Table of density of states near the Fermi level and change in volume per atom for point defects in crystals that contain germanium

Listed in this table are 10 point defects in crystals that contain germanium, together with their density of states near the Fermi level and change in volume per atom. All values were calculated with LDA using SIESTA.

```
crystal     crystal structure    defect  DOS within 0.4 eV of the Fermi level (states/eV per atom)  change in volume (%)
HgGeSb2                   R3m  7.14% Si                                                      0.325                 -2.54
GaGe2SbTe5               P3m1     5% As                                                      0.320                 -0.94
LiPd2Ge               Heusler    25% Al                                                      0.430                 -0.57
GeSn              zinc blende    25% In                                                      0.304                 -0.32
Ge3Sn                     R3m   8.33% P                                                      0.167                  0.01
GeSn3C2                  P3m1   8.33% B                                                      0.121                  0.27
Ge7Sn3                     Cm  16.7% Sb                                                      0.157                  1.35
Ca2Cd6SiGe               P4mm  16.7% In                                                      0.364                  1.50
Si5Ge4Sn                  R3m    25% Sb                                                      0.348                  5.29
SiGe2C                    R3m     25% S                                                      0.194                  9.26
```

At the upper end of the range in change in volume per atom stands SiGe2C with 25% S, with 9.26 %. At the lower end stands HgGeSb2 with 7.14% Si, with -2.54 %. The values of the density of states near the Fermi level and those of the change in volume per atom vary independently of one another, as far as this table shows. Of the crystals listed, 3 contain silicon. Their mean change in volume per atom is 5.35 %, compared with -0.39 % for the others.